For 10 crystals that contain vanadium, the formation energy, net spin moment per atom and degree of spin polarisation near the Fermi level listed in the table are results of calculations carried out with VASP at the PBE level.

```
crystal,structure,formation energy (eV/atom),net moment per atom (μB),degree of spin polarisation (%)
Li2VSe2,P-4m2,-0.82,0.6,99
LiVS2,P-3m1,-1.10,0.5,96
VPbSeO2,P4/mmm,-1.20,0.2,89
VCo2Pb,Heusler,0.29,0.8,88
K2VCS,P-6m2,0.19,0.3,53
HfV,WC type,0.36,0.6,53
VSiSnC,P3m1,0.71,0.8,51
V6GaPb,Pm-3,0.06,0.2,27
Hf2VN3,I4/mmm,-1.50,0.2,24
HfVSi,half-Heusler,0.36,1.3,16
```

The data suggest that the net spin moment per atom is generally larger in crystals whose formation energy is higher. A counterexample is provided by K2VCS, whose formation energy is higher than that of Li2VSe2 (0.19 eV/atom against −0.82 eV/atom) while its net spin moment per atom is smaller (0.3 μB against 0.6 μB). The formation energy spans the range from −1.50 eV/atom for Hf2VN3 to 0.71 eV/atom for VSiSnC.